Calculated density and volume per atom are given for 16 crystals of space group P3m1. The calculations were done with r2SCAN in the unnamed plane-wave code. The column of mean atomic mass comes from the formula, not from the calculations.

```
crystal,density (g/cm³),volume per atom (Å³),mean atomic mass (u)
Al2BN3,3.29,8.98,17.8
ScGaBN3,4.39,10.55,27.9
AlGa3PN3,4.92,13.05,38.6
AlB2SbP2,3.82,16.82,38.7
Ga4PN3,5.48,13.32,44.0
Ga7InN8,6.26,11.85,44.7
AlB2SbAs2,4.85,18.28,53.4
TaSi2Ge2C,6.49,16.82,65.7
NiCuSe2,6.30,18.47,70.0
Ga2In4As3N3,6.04,19.81,72.1
AlGa2SbAs2,4.86,24.93,73.0
SiGeSn,4.72,25.75,73.1
Al5InSb6,4.47,30.36,81.7
GaIn2B3Sb6,5.89,24.97,88.5
TaC,11.51,13.92,96.5
AgRh,11.37,15.39,105.4
```

The mean atomic mass and the volume per atom tend to rise together. A higher mean atomic mass is mostly found with a larger volume per atom. TaC is an exception. Its mean atomic mass is higher than that of NiCuSe2 (96.5 u against 70.0 u). Yet its volume per atom, 13.92 Å³, is smaller than that of NiCuSe2, 18.47 Å³. Of all entries, the volume per atom of Al5InSb6 is largest (30.36 Å³). That of Al2BN3 is smallest (8.98 Å³). A mean volume per atom of 23.07 Å³ is obtained for the 5 crystals that contain antimony. The remaining crystals give 15.26 Å³.